The densities of states near the Fermi level of 12 crystals of two elements were calculated with r2SCAN in VASP, and the results are collected in the following table. The calculations were performed on structures relaxed beforehand with LDA. The mean atomic mass is included for reference. It is derived from the formula rather than from the calculations.

```
crystal  structure  mean atomic mass (u)  DOS within 0.2 eV of the Fermi level (states/eV per atom)
CuSn     NiAs type                    91                                                      0.300
FeW3          R-3m                   152                                                      0.573
Cr3Te        Fm-3m                    71                                                      0.852
Fe2Ni3        C2/m                    58                                                      0.763
RhPb        P6/mmm                   155                                                      0.321
Mo3Te        Fm-3m                   104                                                      1.234
TiN      rock salt                    31                                                      0.383
AlIr          R-3m                   110                                                      0.469
W2Te         P-3m1                   165                                                      0.808
CoSi2     fluorite                    38                                                      0.313
VO2       P4_2/mnm                    28                                                      0.778
Pd4S       P-42_1c                    92                                                      0.472
```

No crystal in the table exceeds the density of states near the Fermi level of Mo3Te (1.234 states/eV per atom), and none falls below that of CuSn (0.300 states/eV per atom). Within this set, the density of states near the Fermi level gives no useful indication of the mean atomic mass. Separating the 3 crystals that contain tellurium from the others gives mean densities of states near the Fermi level of 0.965 states/eV per atom and 0.486 states/eV per atom, respectively.